Calculated values only: volumes per atom of 14 crystals of space group Pc, obtained with MACE 0.3.16 at the MACE-MPA-0+D3(BJ) level. Mean atomic mass follows from the chemical formula alone and is given for comparison.

| crystal | mean atomic mass (u) | volume per atom (Å³) |
|---|---|---|
| Li2AlGaO4 | 21.82 | 10.567 |
| SiGeO4 | 27.45 | 15.206 |
| Al3InO6 | 29.18 | 9.246 |
| ZnAg2SiO4 | 46.65 | 13.200 |
| HfTiO4 | 48.39 | 10.867 |
| ZnAg2SiSO3 | 48.66 | 14.485 |
| HfGeO4 | 52.52 | 10.519 |
| ZnAg2SiS4 | 54.68 | 20.549 |
| ZrHfS4 | 66.33 | 19.222 |
| NaLiNb2Br12 | 73.41 | 29.220 |
| PdPtCl4 | 73.88 | 22.569 |
| MgZnCd2Se4 | 78.80 | 26.637 |
| TaNbP2 | 83.95 | 15.053 |
| ZrHfSe4 | 97.60 | 22.125 |

The mean atomic mass mostly follows the volume per atom: the larger the one, the higher the other, with some exceptions. SiGeO4 and HfGeO4 go against this: SiGeO4 has the larger volume per atom (15.206 Å³ against 10.519 Å³), yet its mean atomic mass is lower, 27.45 u against 52.52 u.

Compare SiGeO4 and TaNbP2. Their volumes per atom almost match (15.206 Å³, 15.053 Å³), while their mean atomic masses differ clearly (27.45 u, 83.95 u). At 29.220 Å³, the volume per atom of NaLiNb2Br12 is the largest in the set, while Al3InO6 sits at the bottom with 9.246 Å³.